I computed the gap between filled and empty levels and defect formation energy for 18 sulfur vacancies in crystals that contain sulfur with PBEsol, using VASP 6.6.1, and collect the results in the following table.

| crystal | crystal structure | defect | gap between filled and empty levels (eV) | defect formation energy (eV) |
|---|---|---|---|---|
| Zr2SN2 | P6_3/mmc | S vacancy, cell of 39 atoms | 0.03 | 3.7 |
| Cu2HgGeS4 | I-42m | S vacancy, +1.5% biaxial strain in the (001) plane, cell of 31 atoms | 0.13 | 1.7 |
| Mn2SeS | R-3m | S vacancy, cell of 27 atoms | 0.35 | 3.4 |
| LiNbS2 | P6_3/mmc | S vacancy, cell of 31 atoms | 0.42 | 3.9 |
| Zn2TeS | P3m1 | S vacancy, cell of 35 atoms | 0.42 | 3.4 |
| ZnCd2SeS2 | P3m1 | S vacancy (site 3 of 4), cell of 35 atoms | 0.63 | 2.9 |
| ZrHfSO3 | Pmm2 | S vacancy, cell of 23 atoms | 0.65 | 4.2 |
| Mo3Se2S4 | – | S vacancy (site 2 of 4), sheet, cell of 26 atoms | 1.04 | 2.9 |
| GaS | – | S vacancy, sheet, cell of 35 atoms | 1.10 | 2.9 |
| Cd3Se2S | Cm | S vacancy (site 2 of 2), cell of 23 atoms | 1.11 | 2.7 |
| NbCu3S4 | P-43m | S vacancy, cell of 31 atoms | 1.15 | 4.0 |
| Al2SeS | – | S vacancy, sheet, cell of 35 atoms | 1.22 | 3.6 |
| Zn2SeS | P3m1 | S vacancy (site 2 of 3), cell of 35 atoms | 1.34 | 3.6 |
| Cd2SbPS6 | – | S vacancy (3-fold site), sheet, cell of 29 atoms | 1.44 | −0.1 |
| LiGaS2 | Pmn2_1 | S vacancy (next to 3 Ga and 1 Li), cell of 31 atoms | 1.57 | 2.9 |
| MgZn4SeS4 | R3m | S vacancy (site 3 of 4), cell of 29 atoms | 1.58 | 3.8 |
| ZnS | R3m | S vacancy (site 3 of 5), cell of 39 atoms | 1.78 | 3.6 |
| MgS | wurtzite | S vacancy, +1.6% biaxial strain in the (0001) plane, cell of 35 atoms | 2.00 | 4.2 |

I looked for a connection between the defect formation energy and the gap between filled and empty levels but see none that is clear. The 3 crystals that contain cadmium have a mean defect formation energy of 1.8 eV. For the others the mean is 3.5 eV.

All defects here are neutral. Their energies refer to atoms exchanged with the pure elements.